Here we look at 16 crystals that contain indium. For each one, the Young's modulus and basal-plane product of resistivity and mean free path were computed with PBEsol, using VASP 6.6.1, and the results are collected in the table.

| crystal | structure | Young's modulus (GPa) | basal-plane product of resistivity and mean free path (×10⁻¹⁶ Ω m²) |
|---|---|---|---|
| InPd5 | P-62m | 148.0 | 8.715 |
| InCuPb2 | P4/mmm | 26.9 | 9.776 |
| In2AsP | R-3m | 84.8 | 9.863 |
| SrMg2ZnIn | I4mm | 34.9 | 10.099 |
| In2Ni3Ag | P6/mmm | 109.3 | 11.380 |
| In2Ni3Au | P6/mmm | 121.7 | 11.497 |
| InCu2Au | P3m1 | 70.0 | 11.790 |
| InAg5 | P-62m | 72.8 | 11.941 |
| InAg2Au | P3m1 | 70.9 | 12.532 |
| In3NiPd | P3m1 | 129.1 | 12.964 |
| InMo3 | P4/mmm | 200.7 | 13.297 |
| In3NiCu | P3m1 | 110.0 | 13.900 |
| SrMg2AlIn | I4mm | 32.9 | 14.359 |
| In3NiAg | P3m1 | 92.0 | 14.584 |
| SrMg2InGe | I4mm | 76.6 | 18.542 |
| InNi2Au | P4/mmm | 177.3 | 25.676 |

For basal-plane product of resistivity and mean free path, the table runs from 8.715 ×10⁻¹⁶ Ω m² for InPd5 up to 25.676 ×10⁻¹⁶ Ω m² for InNi2Au. If you look for a link between Young's modulus and basal-plane product of resistivity and mean free path here, you will not find a clear one.